**Density, density of states near the Fermi level, mean nearest-neighbour distance and formation energy for a set of crystals of three elements**

Calculations with PBE in VASP gave the density, density of states near the Fermi level, mean nearest-neighbour distance and formation energy of 12 crystals of three elements, which are listed here.

```
crystal    structure  density (g/cm³)  DOS within 0.2 eV of the Fermi level (states/eV per atom)  mean nearest-neighbour distance (Å)  formation energy (eV/atom)
Ta2W2Mo         I4mm            16.32                                                       0.51                                 2.77                      −0.128
NbW2Mo          Imm2            14.03                                                       0.43                                 2.76                      −0.066
NiIr3Si4          R3            11.82                                                       0.30                                 2.43                      −0.544
TiAl3Ir2       P-3m1             9.35                                                       0.63                                 2.65                      −0.463
NbVN2          P-6m2             7.34                                                       0.15                                 2.12                      −1.118
Al2In3Ag3      P-6m2             7.05                                                       0.34                                 2.88                       0.104
BaPd2P2       P4/mmm             6.50                                                       0.28                                 2.64                      −0.827
Ti2NbN3       I4/mmm             6.29                                                       0.44                                 2.12                      −1.489
AlIn2Sb3       P-3m1             6.29                                                       0.62                                 2.97                       0.028
Ti2SiGe         Pmmm             5.28                                                       0.61                                 2.63                      −0.479
SiGe2Sn        P-4m2             4.73                                                       0.03                                 2.51                       0.075
CdCuS2         P-4m2             4.60                                                       0.81                                 2.36                      −0.329
```

In most cases, a higher formation energy goes with a larger mean nearest-neighbour distance. The tendency does not hold for CdCuS2 and BaPd2P2. Although CdCuS2 has the higher formation energy, −0.329 eV/atom compared with −0.827 eV/atom, its mean nearest-neighbour distance of 2.36 Å is smaller than the 2.64 Å of BaPd2P2. One more deviation occurs between SiGe2Sn and Ta2W2Mo. Despite the higher formation energy of SiGe2Sn (0.075 eV/atom, compared with −0.128 eV/atom for Ta2W2Mo), its mean nearest-neighbour distance is smaller: 2.51 Å against 2.77 Å. Averaged over the 3 crystals that contain niobium, the formation energy is −0.891 eV/atom, against −0.285 eV/atom for the rest. Al2In3Ag3 shows the highest formation energy, 0.104 eV/atom, while Ti2NbN3 shows the lowest formation energy, −1.489 eV/atom.